Calculated values of minimum direct gaps for 11 crystals that contain lithium follow. Method: HISS. Program: the unnamed code. The crystal structures were relaxed beforehand with r2SCAN. Unlike the other columns, the mean atomic mass follows directly from the formula.

\begin{tabular}{lrr}
\hline
crystal & mean atomic mass (u) & minimum direct gap (eV) \\
\hline
LiInS2 (I-42d) & 46.5 & 3.76 \\
LiGaSe2 (I-42d) & 58.7 & 3.60 \\
LiTaO2 (P6\_3/mmc) & 55.0 & 3.01 \\
LiTaO3 (R3c) & 47.2 & 6.28 \\
LiTaS3 (R3c) & 56.8 & 1.97 \\
LiYS2 (I-42d) & 40.0 & 4.60 \\
LiTa2AgSe6 (R3) & 95.1 & 1.62 \\
LiNbO3 (R3c) & 29.6 & 5.88 \\
LiMg2InS4 (I-42m) & 37.3 & 4.33 \\
LiGaS2 (I-42d) & 35.2 & 4.77 \\
LiO (P6\_3/mmc) & 11.5 & 5.64 \\
\hline
\end{tabular}

In most cases, the minimum direct gap is smaller where the mean atomic mass is higher. One case against the trend: for LiTaO3 the mean atomic mass is 47.2 u and the minimum direct gap is 6.28 eV, for LiMg2InS4 the mean atomic mass is 37.3 u and the minimum direct gap is 4.33 eV. The higher mean atomic mass here comes with the larger minimum direct gap. Range of the minimum direct gap: from 1.62 eV for LiTa2AgSe6 to 6.28 eV for LiTaO3. The 4 crystals that contain oxygen have a mean minimum direct gap of 5.20 eV, the others one of 3.52 eV. LiInS2 and LiTaO3 have nearly the same mean atomic mass (46.5 u and 47.2 u) but clearly different minimum direct gap (3.76 eV and 6.28 eV).